# Table of crystals of space group P3m1 that contain carbon with their computed Poisson's ratio, transverse speed of sound, Young's modulus and mean nearest-neighbour distance

Let's start with the table. It holds the Poisson's ratio, transverse speed of sound, Young's modulus and mean nearest-neighbour distance of 17 crystals of space group P3m1 that contain carbon, all computed with GFN1-xTB in tblite.

```
crystal      Poisson's ratio  transverse speed of sound (km/s)  Young's modulus (GPa)  mean nearest-neighbour distance (Å)
Ge5Sn2C                 0.41                               1.6                   41.8                                2.383
Si2Ge3C                 0.37                               2.5                   70.7                                2.250
ZrSi3Ge3C               0.35                               2.7                   78.2                                2.272
Si3Ge3SnC               0.33                               2.8                   87.3                                2.265
Si3Ge3PbC               0.31                               2.7                   96.2                                2.285
Si7GeSnC7               0.27                               4.9                  237.4                                1.969
NbSi5C6                 0.27                               5.3                  252.8                                1.938
GeC                     0.22                               4.4                  265.9                                2.003
Si5PbC6                 0.24                               4.9                  289.4                                1.942
Si9GePb2C12             0.24                               4.8                  289.5                                1.961
GeSiC2                  0.23                               5.2                  296.5                                1.959
Si4SnC5                 0.25                               5.4                  303.7                                1.934
Si9Ge2PbC12             0.23                               5.3                  304.8                                1.945
Si5SnC6                 0.24                               5.6                  309.1                                1.934
Si7SnC8                 0.24                               5.8                  312.6                                1.936
SiC2                    0.25                               7.1                  388.0                                1.714
SiC7                    0.18                               9.6                  752.7                                1.579
```

Roughly speaking, the crystals with the larger mean nearest-neighbour distance are the ones with the lower transverse speed of sound, though there are exceptions. Not every pair fits. For ZrSi3Ge3C the mean nearest-neighbour distance is 2.272 Å and for Si2Ge3C it is 2.250 Å, so ZrSi3Ge3C is ahead there. Its transverse speed of sound, however, is higher: 2.7 km/s for ZrSi3Ge3C, 2.5 km/s for Si2Ge3C.